**A table of maximum atomic spin moments for crystals of two elements**

We calculated the maximum atomic spin moments of 15 crystals of two elements with revPBE, using SIESTA, and collected the results in the table. The structures themselves were relaxed with PBEsol, not with the method used for the values. The mean atomic mass column needs no calculation of the crystal. The formula fixes it.

\begin{tabular}{lrrr}
\hline
crystal & structure & max. spin moment of an atom (μB) & mean atomic mass (u) \\
\hline
MnS & R-3m & 4.254 & 43.5 \\
Fe3O4 & Fd-3m & 3.985 & 33.1 \\
Fe3Pt & P4/mmm & 2.862 & 90.7 \\
Fe3Pt & Cu3Au type & 2.720 & 90.7 \\
MnFe3 & P4/mmm & 2.343 & 55.6 \\
Co3O4 & Fd-3m & 2.312 & 34.4 \\
Fe3Ni & Cu3Au type & 2.183 & 56.6 \\
Be2Fe & P6\_3/mmc & 1.858 & 24.6 \\
CoCu2 & I4/mmm & 1.605 & 62.0 \\
NiO & R-3m & 1.342 & 37.3 \\
NiPt & R-3m & 0.796 & 126.9 \\
NiPd & P4/nmm & 0.768 & 82.6 \\
NiPt & P4/mmm & 0.746 & 126.9 \\
AlCo & R-3m & 0.742 & 43.0 \\
NiCu & R-3m & 0.215 & 61.1 \\
\hline
\end{tabular}

The mean atomic mass does not follow the maximum atomic spin moment in any clear way here. Among these crystals, NiCu has the smallest maximum atomic spin moment (0.215 μB) and MnS the largest (4.254 μB).